### Crystals that contain platinum and their density, formation energy and volume per atom

Here are 8 crystals that contain platinum. The columns show density, formation energy and volume per atom. These are calculated values. The method is PBE+D3(BJ), and the program is VASP.

| crystal | density (g/cm³) | formation energy (eV/atom) | volume per atom (Å³) |
|---|---|---|---|
| ZrPtSe4 (P-3m1) | 7.492 | -0.85 | 22.24 |
| Hf2Pt2Se7S (P3m1) | 8.313 | -0.89 | 22.17 |
| Pt3ReSe2S6 (P2/m) | 8.538 | -0.34 | 18.18 |
| Pt2TeSe3 (P-3m1) | 10.063 | -0.37 | 20.76 |
| HfPt2S6 (C2/m) | 7.292 | -0.82 | 19.25 |
| ZrPt2Te5Se (P3m1) | 8.756 | -0.61 | 25.25 |
| NbPt3Se8 (P2/m) | 8.687 | -0.40 | 20.87 |
| Pt2Re2SeS7 (P3m1) | 8.201 | -0.08 | 17.99 |

Pt2Re2SeS7 has the highest formation energy in the table, at -0.08 eV/atom. Hf2Pt2Se7S has the lowest, at -0.89 eV/atom. Compare the volume per atom with the formation energy. Crystals with a larger volume per atom mostly have a lower formation energy. This is a tendency, not a rule. ZrPt2Te5Se and Hf2Pt2Se7S break this trend. ZrPt2Te5Se has the larger volume per atom of the two, 25.25 Å³ against 22.17 Å³. Yet its formation energy is higher: -0.61 eV/atom against -0.89 eV/atom.